### Calculated formation energy and band gap for crystals that contain indium

Below you'll find formation energy and band gap of 9 crystals that contain indium, as calculated with r2SCAN+D3(BJ) in GPAW. The column for mean atomic mass doesn't depend on the calculations at all, only on the formula.

```
crystal     structure  formation energy (eV/atom)  mean atomic mass (u)  band gap (eV)
InS              C2/m                      -0.765                 73.44            1.5
In4SeS3         P-6m2                      -0.739                 79.30            1.1
GaIn3Se3S        P3m1                      -0.681                 85.39            0.9
InB3As2N2        Imm2                       0.273                 40.64            0.6
In8Te4Se3S       P3m1                      -0.545                106.12            0.4
InB5P2N4         Amm2                       0.088                 23.90            0.0
InSbTe3          C2/m                      -0.255                123.88            0.0
In3SbTe6           Pm                      -0.323                123.18            0.0
GaIn2Se2S2       P3m1                      -0.651                 74.49            0.0
```

There is a tendency for band gap and formation energy to move in opposite directions: where the band gap is larger, the formation energy is usually lower. Compare InB3As2N2 with GaIn2Se2S2: InB3As2N2 has the larger band gap, 0.6 eV against 0.0 eV, while its formation energy of 0.273 eV/atom is higher than the -0.651 eV/atom of GaIn2Se2S2. Mean band gap: 0.8 eV for the 5 crystals that contain sulfur, 0.1 eV for all the others.